Calculations with WC in FLEUR supply the densities of states at the Fermi level of the 9 crystals that contain oxygen gathered in the following table. Structural relaxation preceded these calculations and was done with PBEsol. Unlike the other columns, the mean atomic mass comes from the formula, not from the calculations. Not all of these crystals are necessarily makeable, and calculations of this kind do not settle the question. Some exist only on paper.

| crystal | structure | mean atomic mass (u) | DOS at the Fermi level (states/eV per atom) |
|---|---|---|---|
| V2CO | R-3m | 32 | 0.521 |
| Sr2RuSnO6 | I4/m | 49 | 0.633 |
| LiTiO2 | R-3m | 22 | 0.376 |
| Sr2RuPbO6 | I4/m | 58 | 0.226 |
| SrEuTi2O6 | Fm-3m | 43 | 0.352 |
| SrRuO3 | cubic perovskite | 47 | 0.554 |
| SrNbO3 | cubic perovskite | 46 | 0.237 |
| CoSbO3 | P4mm | 46 | 0.424 |
| CoBiO3 | P4mm | 63 | 0.360 |

Across the table, the density of states at the Fermi level is highest for Sr2RuSnO6 (0.633 states/eV per atom) and lowest for Sr2RuPbO6 (0.226 states/eV per atom). Here the density of states at the Fermi level and the mean atomic mass appear to vary independently of each other.